Calculated values: Debye temperature, Poisson's ratio and density of crystals that contain lanthanum

For 19 crystals that contain lanthanum, the Debye temperature, Poisson's ratio and density given below were calculated with SevenNet-l3i5 using SevenNet.

```
crystal             elastic Debye temperature (K)  Poisson's ratio  density (g/cm³)
CaLaPd4As4 (C2/m)                           157.4            0.439             7.61
LaZnPt4 (Cmmm)                              204.1            0.382            14.48
La4Se3SO2 (Pmc2_1)                          205.3            0.351             5.61
LaZn2Pt3 (Cmmm)                             216.2            0.379            12.68
LaGaAu2O4 (C2/m)                            232.7            0.379             8.58
LaNiPt4 (Cmmm)                              245.0            0.348            14.88
LaTiGe2 (Cmcm)                              245.9            0.353             6.24
LaYAl6 (P-6m2)                              257.6            0.384             3.84
La2YAg3O6 (C2/m)                            262.9            0.382             5.76
LaN (rock salt)                             327.9            0.338             6.79
LaLuY2O6 (Pm)                               333.3            0.360             6.81
CsLaSb2O7 (P4/mmm)                          335.7            0.275             5.78
LaScTa2O8 (Cm)                              339.4            0.293             6.70
LaFe3Si2 (P6/mmm)                           351.1            0.351             6.83
La2Hf2O7 (Cmc2_1)                           366.4            0.287             7.61
LaTaSi2O8 (I-4m2)                           474.8            0.340             5.80
La2YScBe4O10 (P1)                           518.7            0.200             5.07
LaAl2BiO6 (P4/mmm)                          571.3            0.272             7.51
LaB6 (Pm-3m)                                648.1            0.293             4.72
```

Among the crystals listed, CaLaPd4As4 has the highest Poisson's ratio, at 0.439, and La2YScBe4O10 the lowest Poisson's ratio, at 0.200. On the whole, the Poisson's ratio falls as the Debye temperature rises, though the trend admits exceptions. La2YAg3O6 has a higher Debye temperature than La4Se3SO2 (262.9 K against 205.3 K), yet its Poisson's ratio is higher, at 0.382 against 0.351. The 10 crystals that contain oxygen have a mean Poisson's ratio of 0.314. For the others, the mean is 0.363.